**Calculated density and volume per atom, crystals that contain copper**

We calculate density and volume per atom for 15 crystals that contain copper with PBE+D3(BJ), running the unnamed code, and list the results below. We take the mean atomic mass from the formula, not from the calculations.

| crystal | structure | mean atomic mass (u) | density (g/cm³) | volume per atom (Å³) |
|---|---|---|---|---|
| CuBiO2 | P4mm | 76.13 | 8.92 | 14.18 |
| CuSnO2 | P4/nmm | 53.56 | 6.17 | 14.43 |
| InCuI4 | P3m1 | 114.33 | 6.02 | 31.55 |
| InCuI4 | R-3m | 114.33 | 6.01 | 31.57 |
| ZnCu3O4 | I4mm | 40.00 | 5.63 | 11.81 |
| CuScO2 | P4/mmm | 35.12 | 5.63 | 10.37 |
| CuO2 | Cmcm | 31.85 | 5.47 | 9.66 |
| Ga2Cu2Se3S | P3m1 | 66.94 | 5.35 | 20.78 |
| InCuBr4 | P2/m | 83.00 | 5.18 | 26.58 |
| CuBr2 | C2/m | 74.45 | 5.04 | 24.54 |
| YCuCl2F2 | P4mm | 43.56 | 4.09 | 17.69 |
| AlCuS2 | R-3m | 38.66 | 3.54 | 18.16 |
| KCuH3 | I4/mcm | 21.13 | 3.15 | 11.14 |
| CuCl2 | P4/mmm | 44.82 | 2.96 | 25.13 |
| KCuH2O2 | C2 | 22.78 | 2.68 | 14.13 |

The table shows the mean atomic mass mostly following the volume per atom: larger volume per atom, higher mean atomic mass. CuCl2 and CuBiO2 do not fit the tendency. With the larger volume per atom (25.13 Å³ against 14.18 Å³), CuCl2 still has the lower mean atomic mass (44.82 u against 76.13 u). For the 3 entries that contain indium, the mean volume per atom comes to 29.90 Å³. The other entries give 16.00 Å³. CuBiO2 matches KCuH2O2 closely in volume per atom (14.18 Å³ against 14.13 Å³) but not in mean atomic mass, where it has 76.13 u against 22.78 u.